**The formation energy, volume per atom and density of states near the Fermi level of crystals of two elements compared**

Here we look at 13 crystals of two elements. Their formation energy, volume per atom and density of states near the Fermi level, given in the table, come from calculations with PBE carried out in VASP. The mean atomic mass is fixed by the formula, so it is not among the calculated results.

| crystal | formation energy (eV/atom) | volume per atom (Å³) | mean atomic mass (u) | DOS within 0.2 eV of the Fermi level (states/eV per atom) |
|---|---|---|---|---|
| Ta2Ag (I4/mcm) | 0.5002 | 18.28 | 156.59 | 0.80 |
| LiNi (CsCl type) | 0.1394 | 11.22 | 32.82 | 0.83 |
| GeTe (WC type) | 0.0891 | 27.41 | 100.11 | 0.42 |
| Fe3Ni2 (R-3m) | 0.0434 | 11.54 | 56.98 | 1.13 |
| InAg (C2/m) | 0.0205 | 21.81 | 111.34 | 0.33 |
| FeCo3 (Cu3Au type) | 0.0129 | 11.11 | 58.16 | 1.04 |
| In2Au3 (P-3m1) | -0.1754 | 22.00 | 164.11 | 0.30 |
| NiGe (Pmmn) | -0.2126 | 13.42 | 65.66 | 0.34 |
| Li2Au (R3m) | -0.2708 | 17.31 | 70.28 | 0.35 |
| TiGe2 (Fddd) | -0.4187 | 16.16 | 64.38 | 0.37 |
| ZrGa3 (I4/mmm) | -0.4811 | 17.61 | 75.10 | 0.29 |
| LaIn3 (Cu3Au type) | -0.4937 | 27.55 | 120.84 | 0.53 |
| TiS (rock salt) | -1.2043 | 15.32 | 39.96 | 1.04 |

The volume per atom and the mean atomic mass tend to rise together: where the volume per atom is larger, the mean atomic mass is usually higher too. GeTe and Ta2Ag go against this tendency. GeTe has the larger volume per atom (27.41 Å³ against 18.28 Å³), yet its mean atomic mass is lower: 100.11 u against 156.59 u. We find another departure from the pattern in LaIn3 and In2Au3. With 27.55 Å³, the volume per atom of LaIn3 is larger than the 22.00 Å³ of In2Au3, and yet the mean atomic mass of LaIn3, 120.84 u, is lower than that of In2Au3, 164.11 u. Although the volume per atom of InAg (21.81 Å³) is close to that of In2Au3 (22.00 Å³), the two crystals differ clearly in mean atomic mass, with 111.34 u and 164.11 u. Of all the crystals in the table, LaIn3 has the largest volume per atom, 27.55 Å³, and FeCo3 the smallest, 11.11 Å³. Taking the 3 crystals that contain indium as one group, we find a mean volume per atom of 23.79 Å³, and for all other crystals 15.94 Å³.